Crystals that contain oxygen: band gaps

We calculated the band gaps for 8 crystals that contain oxygen, using G0W0@PBEsol in VASP 6.6.1, and collected the results in the table that follows. The starting point is a set of structures relaxed with rev-vdW-DF2, a different method from the one behind these results. We didn't calculate the mean atomic mass. You can read it off the chemical formula.

| crystal | structure | band gap (eV) | mean atomic mass (u) |
|---|---|---|---|
| CdSn3O4 | Cm | 1.227 | 67 |
| BaO | rock salt | 3.168 | 77 |
| GeSnO2 | P4mm | 1.231 | 56 |
| MgCdO2 | P4/nmm | 1.604 | 42 |
| GePbO2 | P4mm | 1.501 | 78 |
| ZnGeSn2O4 | Cm | 1.823 | 55 |
| MoO3 | P2_1/m | 3.198 | 36 |
| PbO | Pbcm | 2.612 | 112 |

If you try to line up the mean atomic masses against the band gaps, no clear pattern comes out for these crystals. If you run down the column, MoO3 has the largest band gap at 3.198 eV, and CdSn3O4 has the smallest at 1.227 eV.